Using PBEsol in VASP, we calculated the maximum shift of a host atom and outward shift of the neighbours of 8 zinc vacancies, and the results are collected in the table below.

| crystal | crystal structure | defect | max. shift of a host atom (Å) | mean outward shift of neighbours (Å) |
|---|---|---|---|---|
| ZnS | zinc blende | Zn vacancy, cell of 31 atoms | 0.08 | -0.08 |
| Zn11Ir2 | I-43m | Zn vacancy (12-fold site), cell of 25 atoms | 0.26 | -0.10 |
| MgZnSe2 | R3m | Zn vacancy, cell of 27 atoms | 0.24 | -0.04 |
| ZnO | wurtzite | Zn vacancy, cell of 35 atoms | 0.28 | 0.20 |
| MgZn5O6 | P3m1 | Zn vacancy (site 2 of 5), cell of 35 atoms | 0.49 | 0.31 |
| ZnHgS2 | Cm | Zn vacancy, +0.5% biaxial strain in the (10-10) plane, cell of 31 atoms | 0.22 | -0.02 |
| Zn2TeSe | R3m | Zn vacancy (next to 1 Se and 3 Te), cell of 27 atoms | 0.29 | -0.25 |
| Mg3Zn5S8 | Pm | Zn vacancy (site 5 of 5), cell of 31 atoms | 0.07 | 0.01 |

Knowing the outward shift of the neighbours of a crystal in this table tells one little about its maximum shift of a host atom. The outward shift of the neighbours spans the range from -0.25 Å for the Zn vacancy in Zn2TeSe to 0.31 Å for the Zn vacancy in MgZn5O6.